Crystals of space group R3m that contain phosphorus and their calculated band gaps

For 8 crystals of space group R3m that contain phosphorus, the band gaps were calculated with PW91, using GPAW. The results are given in the table below. All calculations use crystal structures that had previously been relaxed with PBEsol. The column of mean atomic mass requires no calculation, as it is determined by the formula.

\begin{tabular}{lrr}
\hline
crystal & band gap (eV) & mean atomic mass (u) \\
\hline
AlGaSbP & 0.0 & 62.36 \\
In2SbP & 0.0 & 95.59 \\
Al2SbP & 0.4 & 51.67 \\
Al8Sb3AsP4 & 0.6 & 48.75 \\
Al8SbAs3P4 & 0.8 & 42.89 \\
Ga2AsP & 1.0 & 61.34 \\
AlInP2 & 1.4 & 50.94 \\
GaAlP2 & 1.6 & 39.66 \\
\hline
\end{tabular}

On the whole, a larger band gap goes together with a lower mean atomic mass in this table. One exception concerns Ga2AsP and Al8Sb3AsP4. The band gap is larger for Ga2AsP (1.0 eV) than for Al8Sb3AsP4 (0.6 eV), while the mean atomic mass of Ga2AsP, at 61.34 u, is higher than that of Al8Sb3AsP4, at 48.75 u. The 5 crystals that contain antimony have a mean band gap of 0.4 eV, while the others have a mean of 1.3 eV.